Computed maximum atomic spin moment and gap between filled and empty levels for point defects in crystals that contain carbon

Listed below are the maximum atomic spin moment and gap between filled and empty levels of 9 point defects in crystals that contain carbon, as calculated with r2SCAN in GPAW 26.7.0. Before these calculations, the crystal structures had been relaxed with PBEsol.

```
crystal   crystal structure                                                                               defect  max. spin moment of an atom (μB)  gap between filled and empty levels (eV)
Hf2Si3C5               P3m1                                                            P-doped, cell of 30 atoms                              0.07                                      0.00
KLaC4                    C2                                                         La vacancy, cell of 23 atoms                              0.09                                      0.00
Al2TeC                  R3m                                                          C vacancy, cell of 27 atoms                              0.08                                      0.03
HfSiC2                 P3m1                                           Si vacancy (site 2 of 3), cell of 35 atoms                              0.26                                      0.15
C                   diamond                                                     H interstitial, cell of 55 atoms                              0.21                                      0.16
LiC                    Immm            H interstitial, −1.2% biaxial strain in the (001) plane, cell of 33 atoms                              0.15                                      0.47
TiSi3C4                Pmm2                                           Si vacancy (site 2 of 2), cell of 31 atoms                              0.25                                      0.66
Al4C3                  R-3m  C vacancy (6-fold site), +1.5% biaxial strain in the (0001) plane, cell of 48 atoms                              0.06                                      0.67
AgBC4N4               P-43m                                                           As-doped, cell of 40 atoms                              0.16                                      0.71
```

Sorting the entries by maximum atomic spin moment does not put them in any recognisable order of gap between filled and empty levels.